Point defects in crystals that contain manganese: maximum atomic spin moment, defect formation energy and maximum gap near the Fermi level

The table below lists maximum atomic spin moment, defect formation energy and maximum gap near the Fermi level for 14 point defects in crystals that contain manganese. All values were calculated at the PBE level with VASP.

```
crystal,crystal structure,defect,max. spin moment of an atom (μB),defect formation energy (eV),max. gap near the Fermi level (eV)
Li2MgMn3O8,R-3m,"Mg-on-Mn antisite, cell of 56 atoms",2.757,1.00,0.88
SrMn2O4,I4_1/a,"O vacancy (site 2 of 2), cell of 27 atoms",3.799,3.66,0.55
Mg3MnTe4,P-4m2,"Mg interstitial, cell of 33 atoms",4.014,0.69,0.82
Sc2MnSe4,spinel,"Sc vacancy, cell of 27 atoms",4.114,6.05,0.32
MnS,R-3m,"S vacancy, cell of 27 atoms",4.161,1.89,0.59
MgMnS2,Cm,"S vacancy (next to 3 Mg and 2 Mn), cell of 31 atoms",4.174,3.55,0.40
MnGa2Se4,I-42m,"H interstitial, cell of 29 atoms",4.175,0.72,0.59
MnGa2S4,I-4,"Ga vacancy (site 1 of 2), cell of 34 atoms",4.210,3.84,0.65
Mn2TeSe,Cm,"Se vacancy, cell of 31 atoms",4.252,3.84,0.59
TiMnO3,R3c,"Mn-on-Ti antisite, cell of 40 atoms",4.261,4.18,0.34
MnO,R-3m,"Li interstitial, cell of 29 atoms",4.296,1.71,0.65
LiNbMnO4,P4_322,"Mn vacancy, cell of 27 atoms",4.334,1.59,0.69
Na4Li2MnCl8,I4/mmm,"Na-on-Li antisite, cell of 30 atoms",4.455,-0.20,2.39
MgMnF4,Cmmm,"F vacancy (next to 1 Mg and 2 Mn), cell of 23 atoms",4.583,5.52,0.65
```

A higher defect formation energy mostly goes with a smaller maximum gap near the Fermi level in this set. The tendency does not hold for the F vacancy in MgMnF4 compared with the S vacancy in MgMnS2. With a higher defect formation energy (5.52 eV, against 3.55 eV for the S vacancy in MgMnS2), the F vacancy in MgMnF4 has a larger maximum gap near the Fermi level, 0.65 eV against 0.40 eV. One more exception is given by the Ga vacancy in MnGa2S4 and the S vacancy in MnS. Although the defect formation energy of the Ga vacancy in MnGa2S4 is higher (3.84 eV compared with 1.89 eV), the maximum gap near the Fermi level of the Ga vacancy in MnGa2S4 is larger (0.65 eV compared with 0.59 eV). The mean defect formation energy is 0.80 eV over the 3 crystals that contain lithium and 3.24 eV over all other entries.